**Calculated values of density of states near the Fermi level and degree of spin polarisation near the Fermi level across crystals of two elements**

We compute the density of states near the Fermi level and degree of spin polarisation near the Fermi level of 12 crystals of two elements with BLYP, using Quantum ESPRESSO, and collect the results in the table below. All calculations use structures that we first relax with PBEsol.

| crystal | structure | DOS within 0.2 eV of the Fermi level (states/eV per atom) | degree of spin polarisation (%) |
|---|---|---|---|
| Ni3Pd | Pmmm | 1.61 | 79.52 |
| Ni3Cu | P-6m2 | 1.47 | 75.47 |
| AlFe | P2_13 | 0.97 | 38.02 |
| Co3Cu | P-6m2 | 0.96 | 67.67 |
| CrB2 | P6/mmm | 0.89 | 54.76 |
| FeGe | P2_13 | 0.84 | 71.10 |
| Fe2Pd | I4/mmm | 0.80 | 61.93 |
| Fe2Ni | I4/mmm | 0.75 | 29.49 |
| ZnCo | P6/mmm | 0.68 | 39.92 |
| FePd | P4/mmm | 0.64 | 59.72 |
| FePt | P4/mmm | 0.62 | 38.99 |
| VO2 | rutile | 0.50 | 89.94 |

In this set, the degree of spin polarisation near the Fermi level does not follow the density of states near the Fermi level in any evident way. VO2 has the highest degree of spin polarisation near the Fermi level in the table (89.94 %), and Fe2Ni has the lowest degree of spin polarisation near the Fermi level (29.49 %).

We split the table into the 6 crystals that contain iron and the others. Their mean degree of spin polarisation near the Fermi level is 49.88 % and 67.88 %, respectively. With almost equal density of states near the Fermi level, 0.97 states/eV per atom for AlFe and 0.96 states/eV per atom for Co3Cu, the two crystals still differ clearly in degree of spin polarisation near the Fermi level: 38.02 % against 67.67 %.